**Results: outward shift of the neighbours and defect formation energy for silicon vacancies**

I ran MACE-MPA-0 calculations in MACE for 10 silicon vacancies and collected their outward shift of the neighbours and defect formation energy in the table below.

| crystal | crystal structure | defect | mean outward shift of neighbours (Å) | defect formation energy (eV) |
|---|---|---|---|---|
| TaSiC2 | P3m1 | Si vacancy (site 2 of 3), cell of 35 atoms | 0.342 | 4.66 |
| SiC | Cmc2_1 | Si vacancy (site 1 of 2), +2% biaxial strain in the (11-20) plane, cell of 31 atoms | 0.197 | 5.58 |
| ZrHfSi2O8 | I-4 | Si vacancy (site 2 of 2), cell of 23 atoms | 0.196 | 13.23 |
| MgSiN2 | Pna2_1 | Si vacancy, cell of 31 atoms | 0.148 | 12.00 |
| Co4NiSi10 | C2/m | Si vacancy (site 3 of 5), cell of 44 atoms | 0.040 | 1.77 |
| CoIrSiGe | P2_1 | Si vacancy, cell of 31 atoms | 0.011 | 1.36 |
| Si13Ge | R3m | Si vacancy (site 2 of 13), cell of 41 atoms | -0.276 | 2.68 |
| Si7C | Amm2 | Si vacancy (site 5 of 5), cell of 31 atoms | -0.484 | 1.27 |
| Si11Ge3 | R3m | Si vacancy (site 9 of 11), cell of 41 atoms | -0.567 | 2.15 |
| Si5Ge4Sn | Imm2 | Si vacancy (site 4 of 5), cell of 49 atoms | -0.601 | 0.78 |

The defect formation energy ranges from 0.78 eV for the Si vacancy in Si5Ge4Sn to 13.23 eV for the Si vacancy in ZrHfSi2O8. On the whole, the outward shift of the neighbours is larger where the defect formation energy is higher. I note the Si vacancy in ZrHfSi2O8 against the Si vacancy in TaSiC2 as an exception: the defect formation energy is 13.23 eV vs. 4.66 eV, so the defect formation energy of the Si vacancy in ZrHfSi2O8 is higher, while its outward shift of the neighbours, 0.196 Å, is smaller than the 0.342 Å I get for the Si vacancy in TaSiC2. The 4 crystals that contain germanium have a mean defect formation energy of 1.74 eV, the others one of 6.42 eV. Neutral defects only. The pure elements are the reservoir for the atoms exchanged.